Results for crystals of space group R3m: minimum optical phonon frequency, density and mean nearest-neighbour distance

The table below lists the minimum optical phonon frequency, density and mean nearest-neighbour distance of 13 crystals of space group R3m, calculated with MACE-MPA-0+D3(BJ) in MACE.

| crystal | min. optical phonon at Γ (cm⁻¹) | density (g/cm³) | mean nearest-neighbour distance (Å) |
|---|---|---|---|
| ZnSiN2 | 152.41 | 4.762 | 1.78 |
| ScInN2 | 97.66 | 5.181 | 2.11 |
| Y2AlInN4 | 83.60 | 6.239 | 2.28 |
| BaYbPI | 77.23 | 5.850 | 3.07 |
| InS | 54.19 | 4.522 | 2.53 |
| Al2Ga3As4P | 46.50 | 4.421 | 2.43 |
| InSbTe2Se | 43.84 | 6.530 | 2.93 |
| AgBiAsI | 43.04 | 7.755 | 2.89 |
| InTe | 34.73 | 5.713 | 2.81 |
| Ga4CdSb4S | 28.44 | 5.387 | 2.58 |
| In5SbAs4 | 24.92 | 5.527 | 2.67 |
| Hg4Te3Se | 18.18 | 7.721 | 2.78 |
| Hf2SiGeO8 | -103.24 | 3.336 | 1.73 |

AgBiAsI came out with the highest density, 7.755 g/cm³, while Hf2SiGeO8 had the lowest density, 3.336 g/cm³. Crystals with a higher density mostly had a larger mean nearest-neighbour distance as well, though not in every case.

An exception to this was found in Y2AlInN4 compared with Ga4CdSb4S: 6.239 g/cm³ against 5.387 g/cm³ for the density, which is higher for Y2AlInN4, but 2.28 Å against 2.58 Å for the mean nearest-neighbour distance, which is smaller for Y2AlInN4. For the 3 crystals that contain tellurium, the mean density came to 6.655 g/cm³, compared with 5.298 g/cm³ for the others. A negative entry in the phonon table marked an imaginary frequency, and such an entry showed that the structure was not stable in this form.